For 12 crystals that contain platinum, the formation energy and volume per atom were calculated with rMS-RPBEl. The calculations were run in VASP, and the results are collected in the table. The mean atomic mass column is obtained from the formula alone, not from the calculations.

```
crystal,structure,formation energy (eV/atom),mean atomic mass (u),volume per atom (Å³)
Ag3Pt,Cu3Au type,0.03,129.7,16.5
Pt2SiGe3,Pn-3m,-0.39,106.0,17.6
Pt3W,I4/mmm,-0.29,192.3,15.0
Pt3Mo,I4/mmm,-0.32,170.3,14.9
Pt4Si3Ge5,P-43m,-0.39,102.3,17.4
PtRh3,I4/mmm,-0.03,126.0,14.0
Ag3Pt,I4/mmm,0.04,129.7,16.5
Zr3Al3Cu2Pt,P-62m,-0.70,75.2,17.0
Cu2Pt,cubic Laves,-0.03,107.4,12.5
Pt4Si5Ge3,P-43m,-0.40,94.9,16.7
PtSi,Pnma,-0.69,111.6,14.9
PdPtSi2,Pmn2_1,-0.64,89.4,14.8
```

Among the listed crystals, the formation energy is highest for Ag3Pt (I4/mmm), at 0.04 eV/atom, and lowest for Zr3Al3Cu2Pt, at −0.70 eV/atom. Crystals with a higher mean atomic mass tend to have a higher formation energy as well. This does not hold for every pair. PtSi has a higher mean atomic mass than Pt4Si3Ge5 (111.6 u against 102.3 u), but a lower formation energy (−0.69 eV/atom against −0.39 eV/atom). For Pt3W and Ag3Pt (Cu3Au type), too, the tendency does not hold. The mean atomic mass of Pt3W is higher (192.3 u against 129.7 u), but a formation energy of −0.29 eV/atom is calculated for Pt3W, which is lower than the 0.03 eV/atom obtained for Ag3Pt (Cu3Au type). The mean formation energy is −0.50 eV/atom for the 5 crystals that contain silicon and −0.19 eV/atom for all others. Pt2SiGe3 and Cu2Pt have nearly the same mean atomic mass (106.0 u and 107.4 u) but clearly different formation energy values (−0.39 eV/atom and −0.03 eV/atom).